### Degree of spin polarisation near the Fermi level and density of states near the Fermi level for a set of crystals of four elements

The table below lists the degree of spin polarisation near the Fermi level and density of states near the Fermi level of 10 crystals of four elements, calculated with PBE in SIESTA 5.4.2. Before these calculations, the structures had been relaxed with another method, PBEsol. The mean atomic mass follows from the formula of each crystal, so it is not a calculated result.

```
crystal      structure  degree of spin polarisation (%)  mean atomic mass (u)  DOS within 0.2 eV of the Fermi level (states/eV per atom)
K2MnAgF6         Fm-3m                           100.00                    35                                                       0.20
Sr2VFeO6        P4/mmm                            34.66                    38                                                       0.25
LaFe2PbO6          R32                            47.49                    55                                                       0.34
Ba2CoWO6         Fm-3m                            99.99                    61                                                       0.46
ZrCo2PbO6       P4/mmm                            29.60                    51                                                       0.47
CrWCN            I-4m2                            20.84                    65                                                       0.61
Ca2MnCuO6       P4/mmm                            53.49                    29                                                       0.65
Mn3In2Ru3C2      P-4m2                            23.03                    72                                                       0.69
MnFeCoNi5         Pmm2                            20.95                    58                                                       0.74
MnCoNiPt          Pmm2                            27.19                    92                                                       0.92
```

The density of states near the Fermi level ranges from 0.20 states/eV per atom for K2MnAgF6 to 0.92 states/eV per atom for MnCoNiPt. The degree of spin polarisation near the Fermi level and the density of states near the Fermi level tend to move in opposite directions in this table, although not every pair of crystals follows the pattern. One exception is MnCoNiPt, whose degree of spin polarisation near the Fermi level of 27.19 % is higher than the 20.84 % of CrWCN, whilst its density of states near the Fermi level, 0.92 states/eV per atom, is higher than 0.61 states/eV per atom.